### Calculated formation energy, minimum optical phonon frequency, maximum zone-centre phonon frequency without LO shift and volume per atom of crystals of space group Pm

The table lists the formation energy, minimum optical phonon frequency, maximum zone-centre phonon frequency without LO shift and volume per atom of 13 crystals of space group Pm, calculated with MACE-MPA-0+D3(BJ) in MACE.

<table>
<tr><th>crystal</th><th>formation energy (eV/atom)</th><th>min. optical phonon at Γ (cm⁻¹)</th><th>max. phonon at Γ, no LO shift (cm⁻¹)</th><th>volume per atom (Å³)</th></tr>
<tr><td>GaIn3Sb4</td><td>-0.058</td><td>32.16</td><td>203.16</td><td>33.11</td></tr>
<tr><td>GaIn7As2P6</td><td>-0.198</td><td>40.49</td><td>343.43</td><td>25.85</td></tr>
<tr><td>BiSbTe2Se</td><td>-0.252</td><td>40.31</td><td>174.61</td><td>31.14</td></tr>
<tr><td>Al3SbAs2</td><td>-0.290</td><td>55.12</td><td>352.52</td><td>24.46</td></tr>
<tr><td>Ga2In6Te3Se5</td><td>-0.412</td><td>15.70</td><td>240.19</td><td>30.49</td></tr>
<tr><td>GeSn3Se3S5</td><td>-0.424</td><td>26.53</td><td>319.36</td><td>22.74</td></tr>
<tr><td>Zn4Te3Se</td><td>-0.445</td><td>35.31</td><td>204.23</td><td>27.05</td></tr>
<tr><td>Na2C2SN2O</td><td>-0.721</td><td>63.66</td><td>2200.11</td><td>17.76</td></tr>
<tr><td>HfTiAs2Br2</td><td>-0.896</td><td>77.04</td><td>232.61</td><td>24.69</td></tr>
<tr><td>ZnCd2SnO4</td><td>-1.272</td><td>44.11</td><td>504.58</td><td>15.01</td></tr>
<tr><td>ZnAl6SiN8</td><td>-1.362</td><td>126.37</td><td>928.48</td><td>10.45</td></tr>
<tr><td>ZrHfTi2S8</td><td>-1.471</td><td>76.15</td><td>344.82</td><td>18.38</td></tr>
<tr><td>MgCdSn2O4</td><td>-1.633</td><td>69.03</td><td>563.50</td><td>16.25</td></tr>
</table>

Among these crystals, the volume per atom is largest for GaIn3Sb4, at 33.11 Å³, and smallest for ZnAl6SiN8, at 10.45 Å³. The maximum zone-centre phonon frequency without LO shift and the volume per atom tend to run in opposite directions: a higher maximum zone-centre phonon frequency without LO shift usually comes with a smaller volume per atom. The tendency fails for Na2C2SN2O and ZnCd2SnO4. Although Na2C2SN2O has the higher maximum zone-centre phonon frequency without LO shift, 2200.11 cm⁻¹ against 504.58 cm⁻¹, its volume per atom of 17.76 Å³ is larger than the 15.01 Å³ of ZnCd2SnO4. Of the crystals in the table, 3 contain indium. Their mean volume per atom is 29.82 Å³, while the others average 20.79 Å³. The calculations leave open whether all of these crystals can be made. Some of them have only been proposed on paper.